# Basal-plane lattice thermal conductivity at 300 K, effective hole mass, Poisson's ratio and elastic constant C13 across crystals of three elements

The table below lists the basal-plane lattice thermal conductivity at 300 K, effective hole mass, Poisson's ratio and elastic constant C13 of 10 crystals of three elements, calculated with PBEsol in VASP 6.6.1.

| crystal | basal-plane lattice thermal conductivity at 300 K (W/(m K)) | hole mass (mₑ) | Poisson's ratio | C13 (GPa) |
|---|---|---|---|---|
| AlInAs2 (P-4m2) | 22 | 0.110 | 0.2840 | 49.3 |
| CsCdP (P4/nmm) | 3 | 0.468 | 0.2135 | 12.8 |
| Sr2AsBr (R-3m) | 2 | 0.536 | 0.2449 | 18.7 |
| GaAlSb2 (R3m) | 32 | 0.078 | 0.2623 | 27.5 |
| KYSe2 (R-3m) | 5 | 0.416 | 0.2380 | 22.5 |
| Cd2SeS (P-4m2) | 9 | 0.205 | 0.3686 | 50.6 |
| KYTe2 (R-3m) | 3 | 0.315 | 0.2470 | 18.8 |
| Mg3ZnO4 (R-3m) | 14 | 1.103 | 0.2424 | 82.7 |
| Cd3Te2S (I-4m2) | 4 | 0.147 | 0.3586 | 40.8 |
| GaAlSb2 (P-4m2) | 34 | 0.092 | 0.2626 | 38.9 |

The highest basal-plane lattice thermal conductivity at 300 K belongs to GaAlSb2 (P-4m2), and the lowest to Sr2AsBr. In general, where the effective hole mass is larger, the basal-plane lattice thermal conductivity at 300 K is lower, with some exceptions. Mg3ZnO4 does not fit this tendency. Its effective hole mass is larger than that of KYTe2 (1.103 mₑ against 0.315 mₑ), yet its basal-plane lattice thermal conductivity at 300 K is higher (14 W/(m K) against 3 W/(m K)). For the 3 crystals that contain aluminium, the mean basal-plane lattice thermal conductivity at 300 K is 29 W/(m K), while the other crystals average 6 W/(m K).